## Table: density and lattice parameter a of crystals of space group P3m1 that contain tellurium

For 11 crystals of space group P3m1 that contain tellurium, the density and lattice parameter a were calculated with SevenNet-0+D3(BJ) in SevenNet 0.13.0. The results are given below. Mean atomic masses are taken from the chemical formulas, not from the calculations.

```
crystal      mean atomic mass (u)  density (g/cm³)   a (Å)
ZnCdTe2                    108.25              5.7  4.4390
Mo2Te2SeS                   93.02              7.2  3.3651
Bi2TeSe                    156.13              8.2  4.2894
GaIn3Te2Se2                103.42              5.5  4.1155
HgCdTe2                    142.05              6.7  4.6186
WMoTe2Se2                  115.49              8.6  3.3951
W2Mo2TeSe7                 103.33              8.3  3.3151
MgHgTe2                    120.02              5.8  4.5915
Ga7InTe8                   101.48              5.5  4.1163
WMoTe2S2                    99.85              8.2  3.3025
Ga2Tl2TeSe3                114.09              6.5  4.0543
```

At 4.6186 Å, the lattice parameter a of HgCdTe2 is the largest in the set. The lattice parameter a of WMoTe2S2, 3.3025 Å, is the smallest. In general, a larger lattice parameter a goes with a higher mean atomic mass in this table. Ga7InTe8 is an exception to this: its lattice parameter a is larger than that of WMoTe2Se2 (4.1163 Å against 3.3951 Å), yet its mean atomic mass is lower (101.48 u against 115.49 u). Splitting the table, the 4 crystals that contain molybdenum give a mean lattice parameter a of 3.3445 Å and the others a mean of 4.3178 Å.